## Calculated formation energy and band gap for crystals of space group P4mm that contain oxygen

I calculated the formation energy and band gap of 18 crystals of space group P4mm that contain oxygen with PBEsol, using GPAW 26.7.0, and the values are collected in the table below. I added the mean atomic mass for comparison, but it comes straight from the formula rather than from the calculations.

| crystal | mean atomic mass (u) | formation energy (eV/atom) | band gap (eV) |
|---|---|---|---|
| CaZr2PbO6 | 53 | -2.904 | 2.821 |
| Sr2ZrSnO6 | 48 | -2.827 | 2.697 |
| Ba2HfTiO6 | 60 | -3.294 | 2.441 |
| AlBiO3 | 57 | -2.133 | 1.810 |
| Li2TaNbO6 | 38 | -2.611 | 1.777 |
| SrCaTiSnO6 | 39 | -2.708 | 1.753 |
| Na2TaNbO6 | 42 | -2.612 | 1.701 |
| K2TaNbO6 | 45 | -2.667 | 1.581 |
| ZrTiGe2O6 | 38 | -2.282 | 1.469 |
| TiPbSeO2 | 73 | -1.807 | 0.873 |
| HfTiRu2O8 | 46 | -2.015 | 0.736 |
| NaPb2BiO6 | 74 | -1.031 | 0.346 |
| KLaTiRuO6 | 42 | -2.471 | 0.000 |
| ReW2MoO12 | 53 | -2.004 | 0.000 |
| MnCoBi2O6 | 63 | -1.230 | 0.000 |
| CoBiO3 | 63 | -1.046 | 0.000 |
| AlCuO2 | 31 | -1.308 | 0.000 |
| TaBi2SbO10 | 63 | -1.132 | 0.000 |

There is a loose tendency for crystals with a higher formation energy to have a smaller band gap. I'd point out TiPbSeO2 and KLaTiRuO6 as a counterexample. TiPbSeO2 has a formation energy of -1.807 eV/atom and KLaTiRuO6 one of -2.471 eV/atom, while their band gaps are 0.873 eV and 0.000 eV, so the band gap of TiPbSeO2 is larger. For the 5 crystals that contain bismuth I get a mean formation energy of -1.314 eV/atom, against -2.424 eV/atom for all the others. Going down the group, the formation energy falls at every step: Li2TaNbO6 -2.611 eV/atom, Na2TaNbO6 -2.612 eV/atom, K2TaNbO6 -2.667 eV/atom.